### Calculated density of states near the Fermi level and Fermi velocity of crystals of two elements

For 9 crystals of two elements we ran WC+SOC calculations in Elk. The table shows the resulting density of states near the Fermi level and Fermi velocity. The geometries come from an earlier relaxation with PBEsol. Unlike the other columns, the mean atomic mass is taken from the formula and not from the calculations.

| crystal | structure | DOS within 0.2 eV of the Fermi level (states/eV per atom) | mean Fermi velocity (×10⁵ m/s) | mean atomic mass (u) |
|---|---|---|---|---|
| FeNi | P4/mmm | 0.646 | 4.334 | 57.3 |
| InPt3 | Cu3Au type | 0.694 | 3.477 | 175.0 |
| Al2Cu | antifluorite | 0.284 | 11.279 | 39.2 |
| In2Au | antifluorite | 0.352 | 10.981 | 142.2 |
| ZnAu | CsCl type | 0.240 | 14.305 | 131.2 |
| GaPt3 | Cu3Au type | 0.580 | 3.448 | 163.7 |
| TaC | rock salt | 0.316 | 9.424 | 96.5 |
| LuAu | CsCl type | 0.483 | 6.909 | 186.0 |
| MnTe | rock salt | 0.766 | 5.083 | 91.3 |

If you compare pairs of crystals, the one with the higher density of states near the Fermi level mostly has the lower Fermi velocity. The tendency does not hold for MnTe and GaPt3. The density of states near the Fermi level of MnTe is 0.766 states/eV per atom and that of GaPt3 is 0.580 states/eV per atom, but the Fermi velocity of MnTe (5.083 ×10⁵ m/s) is higher than that of GaPt3 (3.448 ×10⁵ m/s). The highest density of states near the Fermi level in the table belongs to MnTe (0.766 states/eV per atom). The lowest density of states near the Fermi level belongs to ZnAu (0.240 states/eV per atom).